**Computed mean nearest-neighbour distance, Young's modulus and elastic constant C33 of crystals of space group P4/mmm**

In this experiment 13 crystals of space group P4/mmm were calculated with PET-OMat-S in UPET 0.3.1, and their mean nearest-neighbour distance, Young's modulus and elastic constant C33 are set out below.

```
crystal      mean nearest-neighbour distance (Å)  Young's modulus (GPa)  C33 (GPa)
Y2Ga8Cu                                     2.79                  84.51      120.0
BaNa2IN                                     2.77                  45.71       53.2
MnCoPt6                                     2.75                 199.65      267.1
ZnAl3Pd12                                   2.75                 103.48      174.5
TiCuRu2                                     2.61                 220.67      250.2
GaCu6Pt                                     2.60                 118.38      170.1
Al6Ni3PtRu2                                 2.55                 211.65      272.4
Ga3Co2Ir                                    2.53                 184.62      264.2
IrRuSi4                                     2.46                 127.34      225.3
Sr2ZrHfO6                                   2.24                 233.86      323.0
NbWC2                                       2.22                 416.78      648.8
Ca2TiRuO6                                   2.10                 205.54      292.9
La3Al2FeO9                                  2.06                 275.86      295.0
```

The highest elastic constant C33 belongs to NbWC2 (648.8 GPa) and the lowest to BaNa2IN (53.2 GPa). Sorting the table by elastic constant C33 shows the Young's modulus increasing for the most part. MnCoPt6 and TiCuRu2 do not fit the pattern. With 267.1 GPa, MnCoPt6 has a higher elastic constant C33 than TiCuRu2 with 250.2 GPa, yet the Young's modulus of MnCoPt6 (199.65 GPa) is lower than that of TiCuRu2 (220.67 GPa).